For this table we took 7 films with (11-20) faces that contain fluorine and ran PBE calculations in CP2K to get their mean nearest-neighbour distance and minimum direct gap.

| crystal | crystal structure | film | mean nearest-neighbour distance (Å) | minimum direct gap (eV) |
|---|---|---|---|---|
| KLuF4(11-20) | R-3m | 3.9 Å | 2.21 | 5.955 |
| BaSrF4(11-20) | R-3m | 4.3 Å | 2.47 | 5.773 |
| RbAsF6(11-20) | R-3 | 11.7 Å | 1.94 | 4.557 |
| KCaCO3F(11-20) | – | 8 Å, O at the surface | 1.77 | 3.846 |
| K3Ca3C3S2O7F3(11-20) | – | 8 Å, S at the surface | 1.81 | 3.288 |
| K3Ca3Se2C3O7F3(11-20) | – | 8 Å, Se at the surface | 1.82 | 2.670 |
| Pb2PF(11-20) | R-3m | 4.2 Å | 2.48 | 1.506 |

For minimum direct gap, the range ran from 1.506 eV for Pb2PF(11-20) up to 5.955 eV for KLuF4(11-20). Knowing the mean nearest-neighbour distance of a crystal in this set told us little about its minimum direct gap. For BaSrF4(11-20) and Pb2PF(11-20) the mean nearest-neighbour distance was practically the same (2.47 Å and 2.48 Å), while the minimum direct gap was not, with 5.773 eV for BaSrF4(11-20) and 1.506 eV for Pb2PF(11-20).